Each of the 18 crystals that contain zinc in the table has been treated with LDA in SIESTA, and the longitudinal speed of sound and elastic constant C33 given there are the results of these calculations.

```
crystal	structure	longitudinal speed of sound (km/s)	C33 (GPa)
Mg3ZnO4	P4/mmm	8.6	317.5
Zn2SiSnP4	I-4	6.1	131.2
Zn2AlAgS4	I-42m	5.3	104.8
ZnCd2F6	P-3m1	5.2	170.6
ZnCdSn2O4	P4/mmm	5.1	219.0
ZnCdO2	P3m1	5.1	220.5
Zn6TeS5	P31m	5.0	144.6
ZnPd	P4/mmm	5.0	210.6
Zn3Pd	P-6m2	4.9	248.7
Zn3TeS2	P3m1	4.8	139.6
ZnGeAs2	I-42d	4.8	103.0
MgZnSe2	P3m1	4.4	100.5
Zn2TeS	P3m1	4.4	126.4
Zn2HgS3	R3m	4.3	137.3
Zn2PBr	P3m1	3.9	63.8
Zn2AsBr	P3m1	3.4	56.3
ZnCdHgTe3	P3m1	3.4	93.3
ZnHgTeSe	P3m1	3.2	100.4
```

Within this set, Mg3ZnO4 shows the highest longitudinal speed of sound and ZnHgTeSe the lowest. Broadly speaking, longitudinal speed of sound and elastic constant C33 move together: the crystals whose longitudinal speed of sound is higher mostly show a higher elastic constant C33. The tendency is not without exceptions. Thus Zn2SiSnP4 has a higher longitudinal speed of sound than Zn3Pd (6.1 km/s against 4.9 km/s), yet its elastic constant C33 is lower: 131.2 GPa compared with 248.7 GPa. Taken together, the 3 crystals that contain oxygen reach a mean longitudinal speed of sound of 6.3 km/s. For the remaining crystals the mean is 4.5 km/s.